# Formation energy, volume per atom and density of crystals that contain sodium

The formation energy, volume per atom and density of 13 crystals that contain sodium were calculated with PET-MAD-S 1.6 in UPET and are gathered in the table that follows.

```
crystal            structure  formation energy (eV/atom)  volume per atom (Å³)  density (g/cm³)
K2Na2PBr                P4mm                     -0.9288                30.799             2.11
K2NaAu3Sb2              R-3m                     -0.4560                29.364             6.61
CsNa3Se6                  Cm                     -0.8283                28.828             3.89
NaHgCl3     cubic perovskite                     -1.1153                28.692             3.82
BaNaGa3P4              P-43m                     -0.2109                26.017             3.50
NaAg4Br5                C2/m                     -0.8147                24.650             5.75
NaLiNb2Se6               R32                     -0.8318                23.440             4.89
NaAuS               P6_3/mmc                     -0.6434                20.694             6.74
NaN3                  I4/mcm                      1.2002                20.245             1.33
NaS                CsCl type                     -0.6146                18.985             2.41
Na2CuBiF6             P4/mmm                     -2.2427                17.115             4.20
NaHgH3      cubic perovskite                      0.1555                12.369             6.08
NaLiAsPN4                I-4                     -0.5258                10.861             3.67
```

Of the crystals in the table, NaAuS has the highest density, at 6.74 g/cm³, and NaN3 has the lowest, at 1.33 g/cm³. The density and the formation energy show no clear relation in this table.